**Gap between filled and empty levels, maximum atomic spin moment, change in volume per atom and substitution energy of point defects in crystals that contain nitrogen**

Using the unnamed code, the gap between filled and empty levels, maximum atomic spin moment, change in volume per atom and substitution energy of the 7 point defects in crystals that contain nitrogen collected in this table were computed with PBEsol.

```
crystal,crystal structure,defect,gap between filled and empty levels (eV),max. spin moment of an atom (μB),change in volume (%),substitution energy (eV)
Si3N4,I-43d,"C-doped, cell of 28 atoms",0.730,0.4,1.2,3.4
Hf3Ge3N8,Imm2,"C-doped, cell of 28 atoms",0.182,0.3,1.3,3.5
ScAl2GaN4,Pm,"C-doped, +3% biaxial strain in the (010) plane, cell of 32 atoms",0.543,0.4,0.7,4.2
Ca3LiMgB3N6,R-3m,"C-doped, cell of 28 atoms",0.000,0.2,1.2,4.3
ZnAlNO,Pca2_1,"C-doped, cell of 32 atoms",0.272,0.4,1.1,4.7
ScN,zinc blende,"Pb-doped, cell of 32 atoms",0.053,0.1,2.0,5.5
ZnSiN2,Pna2_1,"Sb-doped, cell of 32 atoms",0.000,0.2,4.1,6.2
```

Moving to entries with a larger gap between filled and empty levels, one usually finds that the maximum atomic spin moment is larger as well. Compared with C-doped Ca3LiMgB3N6, Pb-doped ScN has a larger gap between filled and empty levels (0.053 eV vs. 0.000 eV) and still a smaller maximum atomic spin moment (0.1 μB vs. 0.2 μB), contrary to the trend. The defects are neutral, and their energies refer to atoms exchanged with the pure elements.